# Results for crystals of space group Cc: effective hole mass, effective electron mass and band gap

Below are 7 crystals of space group Cc with their effective hole mass, effective electron mass and band gap. All values were calculated with PBE in CP2K 2026.2. These calculations start from structures relaxed earlier with PBEsol.

| crystal | hole mass (mₑ) | electron mass (mₑ) | band gap (eV) |
|---|---|---|---|
| AlGaInN3 | 0.5 | 0.189 | 1.756 |
| In3AsP2 | 0.1 | 0.025 | 0.312 |
| BaGa2O4 | 1.4 | 0.363 | 3.079 |
| SrGa2O4 | 1.4 | 0.357 | 2.977 |
| GaCuSeS | 0.2 | 0.086 | 0.521 |
| Cd4SiS6 | 1.1 | 0.191 | 1.531 |
| Al2InN3 | 0.7 | 0.240 | 2.098 |

BaGa2O4 has the largest band gap in the table, at 3.079 eV, and In3AsP2 the smallest, at 0.312 eV. There is a general tendency for the band gap to be larger where the effective electron mass is larger. There are exceptions, such as Cd4SiS6 compared with AlGaInN3. The effective electron mass is larger for Cd4SiS6, at 0.191 mₑ rather than 0.189 mₑ, and yet the band gap is smaller, at 1.531 eV rather than 1.756 eV.

As is usual with PBE, the calculated band gaps tend to come out smaller than the measured values.